**Band gaps for a set of crystals that contain aluminium**

The band gaps listed here for 8 crystals that contain aluminium are calculated values (r2SCAN+D3(BJ), the unnamed code). Before the property calculations, each structure was relaxed with PBEsol. The mean atomic mass is given by the formula rather than calculated.

| crystal | structure | band gap (eV) | mean atomic mass (u) |
|---|---|---|---|
| LaScAl2O6 | P2_1/c | 4.2 | 33.38 |
| ScAl2InO6 | P2_1/c | 3.3 | 30.97 |
| Al3InAs2P2 | C2 | 1.9 | 50.94 |
| Sc3AlN4 | C2/m | 0.7 | 27.23 |
| Al3PN2 | P3m1 | 0.0 | 23.32 |
| Al3SbN2 | P3m1 | 0.0 | 38.45 |
| Al3AsN2 | P3m1 | 0.0 | 30.65 |
| Zr5Al2C3 | R-3m | 0.0 | 54.61 |

Crystals that contain scandium (3 in the table) average 2.7 eV in band gap, while the others average 0.4 eV. Here the band gap gives no clear indication of the mean atomic mass.

Such calculations cannot tell whether all of these crystals can be prepared. Some of them are known only on paper.